## Calculated mean nearest-neighbour distance, band gap, electron affinity and ionisation energy of films that contain potassium

I calculated the mean nearest-neighbour distance, band gap, electron affinity and ionisation energy of 17 films that contain potassium with PBE, using GPAW, and collect the results in the table below.

```json
[
  {"crystal": "K2PdAs2(100)", "crystal structure": "Cmcm", "film": "6.6 Å", "mean nearest-neighbour distance (Å)": 2.76, "band gap (eV)": 0.5, "electron affinity (eV)": 1.322, "ionisation energy (eV)": 1.8},
  {"crystal": "K3P(0001)", "crystal structure": "P6_3/mmc", "film": "15.2 Å", "mean nearest-neighbour distance (Å)": 3.35, "band gap (eV)": 0.2, "electron affinity (eV)": 1.860, "ionisation energy (eV)": 2.1},
  {"crystal": "K4BeAsP(11-20)", "crystal structure": "R3m", "film": "8.5 Å", "mean nearest-neighbour distance (Å)": 2.70, "band gap (eV)": 0.2, "electron affinity (eV)": 2.504, "ionisation energy (eV)": 2.7},
  {"crystal": "RbKAu2(110)", "crystal structure": "Heusler", "film": "11.6 Å", "mean nearest-neighbour distance (Å)": 3.47, "band gap (eV)": 0.7, "electron affinity (eV)": 2.727, "ionisation energy (eV)": 3.4},
  {"crystal": "K2S3(100)", "crystal structure": "Cmc2_1", "film": "14.7 Å", "mean nearest-neighbour distance (Å)": 2.53, "band gap (eV)": 1.3, "electron affinity (eV)": 3.406, "ionisation energy (eV)": 4.7},
  {"crystal": "KYS2(11-20)", "crystal structure": "R-3m", "film": "8.1 Å", "mean nearest-neighbour distance (Å)": 2.76, "band gap (eV)": 2.5, "electron affinity (eV)": 2.177, "ionisation energy (eV)": 4.7},
  {"crystal": "KLaTi2O6(100)", "crystal structure": "I-42m", "film": "5.5 Å", "mean nearest-neighbour distance (Å)": 1.99, "band gap (eV)": 3.0, "electron affinity (eV)": 1.930, "ionisation energy (eV)": 5.0},
  {"crystal": "K4NaCl5(100)", "crystal structure": "C2/m", "film": "6.4 Å", "mean nearest-neighbour distance (Å)": 2.87, "band gap (eV)": 3.0, "electron affinity (eV)": 1.953, "ionisation energy (eV)": 5.0},
  {"crystal": "KI(110)", "crystal structure": "CsCl type", "film": "9.2 Å", "mean nearest-neighbour distance (Å)": 3.70, "band gap (eV)": 3.0, "electron affinity (eV)": 2.000, "ionisation energy (eV)": 5.0},
  {"crystal": "KNaCl2(110)", "crystal structure": "–", "film": "8 Å, K at the surface", "mean nearest-neighbour distance (Å)": 2.85, "band gap (eV)": 4.4, "electron affinity (eV)": 1.234, "ionisation energy (eV)": 5.6},
  {"crystal": "KYC4(010)", "crystal structure": "C2/m", "film": "7.7 Å", "mean nearest-neighbour distance (Å)": 1.74, "band gap (eV)": 2.7, "electron affinity (eV)": 3.038, "ionisation energy (eV)": 5.7},
  {"crystal": "KCl(110)", "crystal structure": "rock salt", "film": "20.3 Å", "mean nearest-neighbour distance (Å)": 3.14, "band gap (eV)": 4.4, "electron affinity (eV)": 1.429, "ionisation energy (eV)": 5.8},
  {"crystal": "K2PtF6(10-10)", "crystal structure": "P-3m1", "film": "15.3 Å", "mean nearest-neighbour distance (Å)": 2.16, "band gap (eV)": 2.4, "electron affinity (eV)": 3.372, "ionisation energy (eV)": 5.8},
  {"crystal": "KF(001)", "crystal structure": "rock salt", "film": "8.1 Å", "mean nearest-neighbour distance (Å)": 2.69, "band gap (eV)": 5.1, "electron affinity (eV)": 0.858, "ionisation energy (eV)": 6.0},
  {"crystal": "KNa2Cl3(110)", "crystal structure": "–", "film": "8 Å, Na at the surface", "mean nearest-neighbour distance (Å)": 3.09, "band gap (eV)": 3.4, "electron affinity (eV)": 2.627, "ionisation energy (eV)": 6.0},
  {"crystal": "K2PdCl6(111)", "crystal structure": "Fm-3m", "film": "23.0 Å", "mean nearest-neighbour distance (Å)": 2.59, "band gap (eV)": 1.2, "electron affinity (eV)": 5.634, "ionisation energy (eV)": 6.8},
  {"crystal": "KCdCl3(010)", "crystal structure": "Pnma", "film": "8.1 Å", "mean nearest-neighbour distance (Å)": 2.61, "band gap (eV)": 3.7, "electron affinity (eV)": 3.488, "ionisation energy (eV)": 7.1}
]
```

Averaged over the 3 crystals that contain sodium, the band gap is 3.6 eV. For the other crystals the mean is 2.2 eV. As a rule, though not without exception, a crystal with a higher ionisation energy also has a larger band gap here. The trend breaks down for K2PdCl6(111) relative to KLaTi2O6(100). Its ionisation energy is higher, at 6.8 eV against 5.0 eV, but its band gap is smaller, at 1.2 eV against 3.0 eV.